**Crystals of space group P1: effective electron mass, formation energy and volume per atom**

This entry covers 8 crystals of space group P1. Their effective electron mass, formation energy and volume per atom were calculated with r2SCAN, using the unnamed code.

```
crystal         electron mass (mₑ)  formation energy (eV/atom)  volume per atom (Å³)
Zn4Cd8Te4Se5S3                0.12                      -0.701                27.763
Al2Ga2SiGeO10                 0.40                      -2.580                11.525
Ge3Se5O                       0.63                      -0.420                25.532
SiSn3Se7S                     0.33                      -0.428                30.645
Li8SeS3O16                    1.49                      -1.926                11.945
Ge3SnSe2S6                    0.48                      -0.398                26.441
Si3GeO8                       0.63                      -2.649                17.506
ZnCd4HgSe5S                   0.09                      -0.694                27.263
```

In this table, the volume per atom tends to be smaller where the effective electron mass is larger. Ge3Se5O has a larger effective electron mass than Al2Ga2SiGeO10, at 0.63 mₑ against 0.40 mₑ. Yet its volume per atom is larger, at 25.532 Å³ against 11.525 Å³.

The mean volume per atom is 16.627 Å³ for the 4 crystals that contain oxygen. It is 28.028 Å³ for the remaining ones. The largest volume per atom here is 30.645 Å³, for SiSn3Se7S. The smallest is 11.525 Å³, for Al2Ga2SiGeO10.